Computed values for crystals of space group C2/c that contain oxygen: effective hole mass, band gap and formation energy

For 11 crystals of space group C2/c that contain oxygen I ran PBE calculations in VASP. The table shows the resulting effective hole mass, band gap and formation energy. The mean atomic mass isn't a calculated result. It follows directly from the formula.

```
crystal	hole mass (mₑ)	band gap (eV)	formation energy (eV/atom)	mean atomic mass (u)
Na2TaNbO6	2.5	3.86	-2.562	41.6
Li2TaNbO6	1.6	3.84	-2.628	38.4
TaNbH2O6	1.8	3.67	-2.214	37.2
MgH2SeO5	3.1	3.42	-1.324	20.6
Nb2O5	4.2	2.55	-2.696	38.0
Zn3As2O8	5.1	2.29	-1.358	36.5
GeSnO3	1.3	1.39	-1.446	47.9
GaAuO3	1.2	1.30	-0.837	62.9
NaBiO2	0.7	1.18	-1.381	66.0
AgBiO2	0.6	1.16	-0.715	87.2
Ag3PO4	1.6	0.46	-1.097	52.3
```

The mean atomic mass and the effective hole mass run against each other fairly well: a higher mean atomic mass mostly means a smaller effective hole mass, with some exceptions. It doesn't hold for every pair. For Na2TaNbO6 I get a mean atomic mass of 41.6 u and an effective hole mass of 2.5 mₑ, for Li2TaNbO6 a mean atomic mass of 38.4 u and an effective hole mass of 1.6 mₑ, so Na2TaNbO6 has the higher mean atomic mass but its effective hole mass is larger. Li2TaNbO6 and Nb2O5 are a good example that a similar mean atomic mass doesn't mean a similar effective hole mass. The mean atomic mass values are 38.4 u and 38.0 u, the effective hole mass values 1.6 mₑ and 4.2 mₑ. Zn3As2O8 has the largest effective hole mass in the table at 5.1 mₑ, and AgBiO2 has the smallest effective hole mass at 0.6 mₑ.